The bulk modulus, density, shear modulus and minimum optical phonon frequency of crystals that contain lutetium from calculation

Below are the bulk modulus, density, shear modulus and minimum optical phonon frequency of 13 crystals that contain lutetium. They were calculated, not measured. The method was PET-MAD-S 1.6, and the program was UPET.

| crystal | structure | bulk modulus (GPa) | density (g/cm³) | shear modulus (GPa) | min. optical phonon at Γ (cm⁻¹) |
|---|---|---|---|---|---|
| LuRu3Si2 | P6/mmm | 198.35 | 9.532 | 101.45 | 66.88 |
| Lu2InN3 | I4/mmm | 169.81 | 10.827 | 130.54 | 111.71 |
| LuAuPF | R3m | 151.55 | 10.704 | 46.84 | 77.80 |
| Sr2LuVO6 | P4/mmm | 138.44 | 6.292 | 82.15 | -427.50 |
| LuZrAu4 | C2/m | 119.43 | 15.155 | 42.69 | 68.39 |
| LuYZnOs | F-43m | 96.82 | 10.828 | 35.63 | 97.04 |
| LuYAgOs | F-43m | 96.11 | 11.276 | 34.50 | 92.96 |
| LuZnAgP2 | P3m1 | 90.75 | 7.306 | 19.78 | 74.44 |
| LuAlGa2S6 | R3 | 87.33 | 4.596 | 31.07 | 70.96 |
| LuYF6 | P2/m | 86.28 | 5.528 | 40.57 | -48.17 |
| Lu2ScGa9 | P-3m1 | 73.08 | 8.025 | 52.99 | 72.96 |
| LuIn2Si | P4/mmm | 67.49 | 8.430 | 30.67 | -76.98 |
| LiLu4AlSe8 | F-43m | 54.73 | 6.314 | 24.92 | 52.00 |

- The shear modulus and the bulk modulus tend to rise together. This holds for most, though not necessarily all, entries.
- Compare Lu2ScGa9 with LuYZnOs. Lu2ScGa9 has the higher shear modulus of the two, 52.99 GPa against 35.63 GPa. Its bulk modulus is still lower, 73.08 GPa against 96.82 GPa. This pair is an exception.
- Sorted by bulk modulus, the table starts with LiLu4AlSe8 at 54.73 GPa. It ends with LuRu3Si2 at 198.35 GPa.

In the table, a minus sign marks a frequency as imaginary. Any imaginary frequency means the structure is not stable as given.